# Crystals of space group R-3m that contain iodine and their band gaps

This table presents the band gaps of 8 crystals of space group R-3m that contain iodine. The values were computed with PBEsol using FLEUR MaX-R8.1. All calculations start from geometries that had been relaxed with PBE. The column for mean atomic mass follows from the formula of each crystal and does not depend on the calculations.

```
crystal,band gap (eV),mean atomic mass (u)
Li2ICl,3.2,44
Na2ICl,3.0,52
K2ICl,3.6,60
Cu2ICl,0.0,72
Sr2IN,1.7,79
Na3CuI4,1.7,80
Ag2ICl,0.5,95
Cs2IF,3.5,103
```

Within this set, the mean atomic mass does not follow the band gap in any recognizable way. The band gap ranges from 0.0 eV for Cu2ICl to 3.6 eV for K2ICl. The sequence Li2ICl 3.2 eV, Na2ICl 3.0 eV, K2ICl 3.6 eV shows no steady trend in the band gap down the group.

The band gaps from PBEsol generally fall short of those found by measurement.